This table contains 11 point defects in crystals that contain nickel. Their density of states near the Fermi level and distance to the site's neighbours were computed with r2SCAN in the unnamed plane-wave code.

```
crystal    crystal structure                                           defect  DOS within 0.4 eV of the Fermi level (states/eV per atom)  mean distance to neighbours (Å)
Ni                       fcc                        C-doped, cell of 27 atoms                                                      1.132                           2.5264
La7Ni3                P6_3mc                                         16.7% Pd                                                      1.037                           3.0246
TiNi                  P2_1/m  25% Ag, −1.5% biaxial strain in the (010) plane                                                      0.961                           2.6865
Ti3Al2Ni3                 Pm                                         16.7% Cu                                                      0.882                           2.7990
ThNi                    Pnma                       Mn-doped, cell of 32 atoms                                                      0.836                           2.8983
HfNi2            cubic Laves                       Ti-doped, cell of 24 atoms                                                      0.739                           2.8408
ZrNi2Si2              I4/mmm                                           10% Ga                                                      0.606                           2.3376
AlNi               CsCl type                                         3.12% Hf                                                      0.427                           2.5515
SrNi4O8                 R-3m                                           25% Co                                                      0.390                           1.8854
NiSi                   P2_13                                           25% Al                                                      0.372                           2.5202
NaNiO2                  C2/m                                            25% N                                                      0.092                           1.9065
```

As a rule, crystals whose density of states near the Fermi level is higher also have a larger distance to the site's neighbours. An exception is formed by C-doped Ni and Mn-doped ThNi: C-doped Ni has the higher density of states near the Fermi level (1.132 states/eV per atom against 0.836 states/eV per atom), yet its distance to the site's neighbours is smaller (2.5264 Å against 2.8983 Å). A further exception is formed by TiNi with 25% Ag and Ti-doped HfNi2: TiNi with 25% Ag has the higher density of states near the Fermi level of the two (0.961 states/eV per atom against 0.739 states/eV per atom), yet its distance to the site's neighbours is smaller than that of Ti-doped HfNi2 (2.6865 Å against 2.8408 Å). Among the crystals listed, C-doped Ni has the highest density of states near the Fermi level, at 1.132 states/eV per atom, and NaNiO2 with 25% N the lowest, at 0.092 states/eV per atom.